Distance to the site's neighbours and maximum atomic spin moment calculated for point defects in crystals that contain scandium

r2SCAN calculations with VASP were performed for 11 point defects in crystals that contain scandium, and the resulting distance to the site's neighbours and maximum atomic spin moment are given in the table.

| crystal | crystal structure | defect | mean distance to neighbours (Å) | max. spin moment of an atom (μB) |
|---|---|---|---|---|
| ScAlN2 | P3m1 | O-doped, cell of 36 atoms | 2.0154 | 0.08 |
| Sc2BiSbTe6 | – | P-doped, sheet, cell of 20 atoms | 2.5955 | 0.30 |
| ScRu | CsCl type | Mn-doped, cell of 32 atoms | 2.6925 | 3.51 |
| Sc2Si2O7 | C2/m | Pb-doped, cell of 33 atoms | 2.3756 | 0.27 |
| MgScGaO4 | R3m | Ag-doped, cell of 28 atoms | 2.1757 | 0.43 |
| Y3Sc2AlN6 | P3m1 | 5.56% C | 2.4314 | 0.30 |
| MgScSe2I | I-4m2 | Zr-doped, cell of 25 atoms | 2.6050 | 0.59 |
| ScAl2GaN4 | Pm | 25% O, +1.6% biaxial strain in the (001) plane | 1.9994 | 0.16 |
| Y2Sc2AlN5 | Cm | 25% Pb | 2.5364 | 0.18 |
| ScAl3O6 | R3 | Cd-doped, cell of 40 atoms | 2.2264 | 0.12 |
| ScAlO3 | Pnma | 4.17% As | 2.3851 | 0.34 |

A larger maximum atomic spin moment is generally accompanied by a larger distance to the site's neighbours, although the trend is not strict. One counterexample is found in Ag-doped MgScGaO4, whose maximum atomic spin moment is larger than that of Y2Sc2AlN5 with 25% Pb (0.43 μB against 0.18 μB) while its distance to the site's neighbours is smaller (2.1757 Å against 2.5364 Å). Averaged over the 6 crystals that contain aluminium, the distance to the site's neighbours amounts to 2.2657 Å. The average over the rest of the table is 2.4889 Å. With 2.6925 Å, the distance to the site's neighbours of Mn-doped ScRu is the largest in the set. The smallest distance to the site's neighbours, 1.9994 Å, is calculated for ScAl2GaN4 with 25% O.